### Summary of band gaps across crystals that contain nitrogen

The table lists band gaps for 12 crystals that contain nitrogen, calculated with HSE06@PBE in GPAW. The crystal structures had been relaxed with LDA before these calculations. The atomic mass column is taken from the formula and was not calculated.

| crystal | structure | mean atomic mass (u) | band gap (eV) |
|---|---|---|---|
| Si3N4 | I-43d | 20 | 5.599 |
| SiGeN2O | Cc | 29 | 5.499 |
| Be2SiSnN4 | I-4 | 28 | 4.488 |
| ZrSi5N8 | Pm | 25 | 4.157 |
| YAl4GaN6 | P3m1 | 29 | 3.726 |
| HfSi2Ge3N8 | C2 | 40 | 3.318 |
| HfGe5N8 | I-4 | 47 | 2.965 |
| AlGa4InN6 | Cm | 42 | 2.936 |
| InAlN2 | Pmc2_1 | 42 | 2.616 |
| HfGe3Sn4N8 | Pm | 61 | 1.434 |
| Ga4Sb2PN | I-4 | 71 | 1.043 |
| Cs2Cd3SN2 | P6/mmm | 83 | 0.884 |

The band gap spans 0.884 eV (Cs2Cd3SN2) to 5.599 eV (Si3N4). The mean atomic mass tends to fall as the band gap rises, with some exceptions. The comparison between SiGeN2O and ZrSi5N8 breaks the pattern. The band gap is 5.499 eV for SiGeN2O and 4.157 eV for ZrSi5N8, but the mean atomic mass of SiGeN2O, 29 u, is higher than the 25 u found for ZrSi5N8. The mean band gap is 4.612 eV among the 5 crystals that contain silicon and 2.229 eV among the rest.